### Mean nearest-neighbour distance and maximum zone-centre phonon frequency without LO shift across crystals of two elements

Below are the mean nearest-neighbour distance and maximum zone-centre phonon frequency without LO shift of 15 crystals of two elements, all computed with PBEsol using VASP.

\begin{tabular}{lrr}
\hline
crystal & mean nearest-neighbour distance (Å) & max. phonon at Γ, no LO shift (cm⁻¹) \\
\hline
MoPb2 (P6\_422) & 2.9565 & 155.8 \\
Ga2O3 (P-3m1) & 1.9469 & 540.2 \\
Al2Ni (Cmcm) & 2.5149 & 419.4 \\
LuTe (rock salt) & 2.9761 & 153.2 \\
TiIr3 (I4/mmm) & 2.7132 & 242.4 \\
SbAs (R3m) & 2.7435 & 170.7 \\
Al2Te3 (R3) & 2.5842 & 393.2 \\
Ga2O3 (R-3) & 1.9185 & 661.9 \\
Co2Pd (P-3m1) & 2.4571 & 298.0 \\
BeF2 (rutile) & 1.7121 & 716.7 \\
BaHg (CsCl type) & 3.5402 & 75.7 \\
Hf2Co (antifluorite) & 2.6362 & 209.8 \\
Co5Pd (P4/mmm) & 2.4416 & 264.4 \\
YP6 (Pm-3m) & 2.3458 & 494.8 \\
SnO2 (P3\_121) & 1.9575 & 751.6 \\
\hline
\end{tabular}

BaHg has the largest mean nearest-neighbour distance in the table, 3.5402 Å, and BeF2 the smallest mean nearest-neighbour distance, 1.7121 Å. A higher maximum zone-centre phonon frequency without LO shift tends to go with a smaller mean nearest-neighbour distance. Compare Al2Ni and Co5Pd: the maximum zone-centre phonon frequency without LO shift of Al2Ni is higher (419.4 cm⁻¹ against 264.4 cm⁻¹), but its mean nearest-neighbour distance is larger (2.5149 Å against 2.4416 Å).